Calculated band gaps of crystals of space group Cmmm that contain oxygen

Listed below are 10 crystals of space group Cmmm that contain oxygen together with their band gaps. These values were obtained from calculations with PBEsol performed in FLEUR. Before these calculations, the structures were relaxed with PBE. The mean atomic mass required no calculation of the crystal and was obtained from the formula alone.

```
crystal,band gap (eV),mean atomic mass (u)
La2LuAl3O9,3.2,45.18
Zr2HfTiO8,2.5,44.73
HfSnO4,2.1,60.20
ZrSnO4,1.9,45.66
TaBiO4,1.8,75.65
YSc2Al3O9,1.6,26.92
TiSnO4,1.6,38.43
GeSn3O8,0.5,46.40
VWO4,0.0,49.80
BaMn2O3,0.0,49.20
```

The mean atomic mass did not follow the band gap in any recognizable way among these crystals. The band gap increased steadily down the group in the series TiSnO4 1.6 eV, ZrSnO4 1.9 eV, HfSnO4 2.1 eV.